SevenNet 0.13.0 calculations with SevenNet-0 gave the formation energy, density and volume per atom of the 11 crystals that contain silicon tabulated below.

```
crystal     structure  formation energy (eV/atom)  density (g/cm³)  volume per atom (Å³)
Si9C              I-4                        0.12             2.44                18.055
SiGeO4           P6_3                       −2.22             2.68                17.038
TaSi2          P6_422                       −0.48             8.94                14.682
Co2Pd4Si3        Amm2                       −0.61             8.74                13.257
HfSi3C4          P3m1                       −0.22             5.52                11.685
Co4Si3Ge           R3                       −0.52             7.25                11.248
ZrHfSi2O8          Pm                       −2.97             5.69                11.046
Sc2Al2SiO8       C2/m                       −3.02             3.68                10.412
TaAlSiGeO8      I-4m2                       −2.44             5.84                10.340
ZrHfSi2O8         I-4                       −3.10             6.29                 9.991
HfTiSi2O8        Pmmm                       −2.80             5.70                 9.966
```

The largest volume per atom belongs to Si9C (18.055 Å³), the smallest volume per atom to HfTiSi2O8 (9.966 Å³). Crystals with a higher formation energy mostly have a larger volume per atom. Against this, HfSi3C4 has a higher formation energy than SiGeO4 (−0.22 eV/atom against −2.22 eV/atom) but a smaller volume per atom (11.685 Å³ against 17.038 Å³). Crystals that contain hafnium (4 in the table) average 10.672 Å³ in volume per atom, the remaining ones 13.576 Å³.